I run PBEsol calculations in SIESTA 5.4.2 for 7 single layers, and the table shows the resulting minimum direct gap, ionisation energy and electron affinity. Before these calculations, PBE serves to relax the crystal structures.

```
crystal      minimum direct gap (eV)  ionisation energy (eV)  electron affinity (eV)
Sc4Se3S3                       1.540                    6.58                    5.04
PtSnS4                         1.690                    6.13                    4.91
ZrSnS4                         0.733                    6.54                    6.36
ZrHf3Te4Se4                    0.172                    4.84                    4.82
Zr2Se3S                        0.579                    5.78                    5.27
Sn2Se3S                        0.907                    6.13                    5.35
Sc4Te3Se3                      0.713                    5.61                    4.90
```

ZrHf3Te4Se4 has the smallest minimum direct gap, 0.172 eV, and PtSnS4 the largest, 1.690 eV. Crystals with a higher ionisation energy mostly have a larger minimum direct gap as well, though not without exception. ZrSnS4 and PtSnS4 go against this: ZrSnS4 has the higher ionisation energy (6.54 eV against 6.13 eV), yet its minimum direct gap is smaller, 0.733 eV against 1.690 eV. Sc4Se3S3 has a minimum direct gap of 1.540 eV and ZrSnS4 one of 0.733 eV, although their ionisation energy is almost the same (6.58 eV and 6.54 eV).